## Calculated net spin moments per atom of crystals of space group P2_1

For 10 crystals of space group P2_1 we calculated the net spin moments per atom with PBE, using VASP. The results are collected in the table below. Unlike the other columns, the mean atomic mass is obtained from the formula rather than from the calculations.

```
crystal   mean atomic mass (u)  net moment per atom (μB)
VP2O7                    22.49                     0.100
Mn2AlP                   41.96                     0.505
NiGe3P3                  52.79                     0.000
Mn2AlAs                  52.95                     0.983
MnFeGe2                  64.01                     0.786
CrAlFeSb                 64.15                     0.994
Mn2AlSb                  64.65                     1.050
CrAlCuSb                 66.07                     0.432
FeWSn2                  119.28                     0.520
LaCrIr                  127.71                     0.000
```

The series Mn2AlP 0.505 μB, Mn2AlAs 0.983 μB, Mn2AlSb 1.050 μB differs only in one element, taken successively down a group, and the net spin moment per atom rises monotonically along it. The net spin moment per atom gives no useful indication of the mean atomic mass for the crystals listed here.